# Table of work function and density of states near the Fermi level for films that contain silicon

The table below lists 18 films that contain silicon with their work function and density of states near the Fermi level, all calculated with LDA in SIESTA. The crystal structures used here had been relaxed beforehand with r2SCAN.

<table>
<tr><th>crystal</th><th>crystal structure</th><th>film</th><th>work function (eV)</th><th>DOS within 0.2 eV of the Fermi level (states/eV per atom)</th></tr>
<tr><td>TiTaSi4(010)</td><td>Amm2</td><td>7.1 Å</td><td>4.68</td><td>0.47</td></tr>
<tr><td>Ni2SiGe(010)</td><td>Pmc2_1</td><td>16.9 Å</td><td>4.40</td><td>0.43</td></tr>
<tr><td>ZrIr2MoSi2(100)</td><td>Pmn2_1</td><td>3.8 Å</td><td>4.47</td><td>0.82</td></tr>
<tr><td>NbIrSi(001)</td><td>Pnma</td><td>3.6 Å</td><td>4.34</td><td>0.93</td></tr>
<tr><td>Si3C(110)</td><td>Imm2</td><td>16.1 Å</td><td>4.58</td><td>0.16</td></tr>
<tr><td>CoPtSi2(010)</td><td>Pmc2_1</td><td>5.9 Å</td><td>4.87</td><td>0.47</td></tr>
<tr><td>CoNiSiGe(110)</td><td>Pmm2</td><td>6.7 Å</td><td>4.80</td><td>0.65</td></tr>
<tr><td>NiRuSi(10-10)</td><td>P-62m</td><td>17.3 Å</td><td>5.08</td><td>1.09</td></tr>
<tr><td>YRh2Si2(100)</td><td>I4/mmm</td><td>6.0 Å</td><td>4.18</td><td>0.64</td></tr>
<tr><td>Ni2Si(111)</td><td>antifluorite</td><td>12.1 Å</td><td>4.58</td><td>0.48</td></tr>
<tr><td>NiSi(100)</td><td>Pmmn</td><td>7.4 Å</td><td>4.90</td><td>0.48</td></tr>
<tr><td>RuMoSi(110)</td><td>half-Heusler</td><td>8.1 Å</td><td>4.47</td><td>0.75</td></tr>
<tr><td>CrMoSi2(001)</td><td>P2_1</td><td>14.1 Å</td><td>4.13</td><td>0.85</td></tr>
<tr><td>TiWSi2(100)</td><td>Pmn2_1</td><td>7.9 Å</td><td>4.38</td><td>0.76</td></tr>
<tr><td>WSiC2(11-20)</td><td>R3m</td><td>4.6 Å</td><td>4.78</td><td>0.45</td></tr>
<tr><td>TiTa2Si3Ge3(001)</td><td>C2</td><td>6.7 Å</td><td>4.43</td><td>0.92</td></tr>
<tr><td>HfSi(100)</td><td>Pnma</td><td>6.8 Å</td><td>2.78</td><td>0.46</td></tr>
<tr><td>CoNiSi2(100)</td><td>P2_1</td><td>4.4 Å</td><td>4.88</td><td>0.53</td></tr>
</table>

If we compare the density of states near the Fermi level with the work function, no consistent pattern appears for these crystals.